Density, maximum zone-centre phonon frequency without LO shift, bulk modulus and Young's modulus in crystals of two elements

The table lists the density, maximum zone-centre phonon frequency without LO shift, bulk modulus and Young's modulus of 6 crystals of two elements. All values were calculated with EAM in LAMMPS 22 Jul 2025.

| crystal | structure | density (g/cm³) | max. phonon at Γ, no LO shift (cm⁻¹) | bulk modulus (GPa) | Young's modulus (GPa) |
|---|---|---|---|---|---|
| CoW | CsCl type | 14.65 | 239.50 | 261 | 250 |
| Pd5Pt3 | Cmm2 | 15.81 | 217.82 | 256 | 175 |
| Fe4Pt | I4/mmm | 11.91 | 291.74 | 210 | 228 |
| Ti5W3 | Im-3m | 9.75 | 321.07 | 198 | 208 |
| AuPd3 | Cu3Au type | 14.03 | 189.73 | 182 | 116 |
| Ag7Au | Pmm2 | 11.56 | 167.04 | 106 | 86 |

The density tends to follow the bulk modulus. When the bulk modulus is higher, the density is mostly higher. CoW and Pd5Pt3 go against this trend. CoW has the higher bulk modulus of the two, 261 GPa against 256 GPa. Yet its density is lower: 14.65 g/cm³ against 15.81 g/cm³. The density is highest for Pd5Pt3, at 15.81 g/cm³. It is lowest for Ti5W3, at 9.75 g/cm³.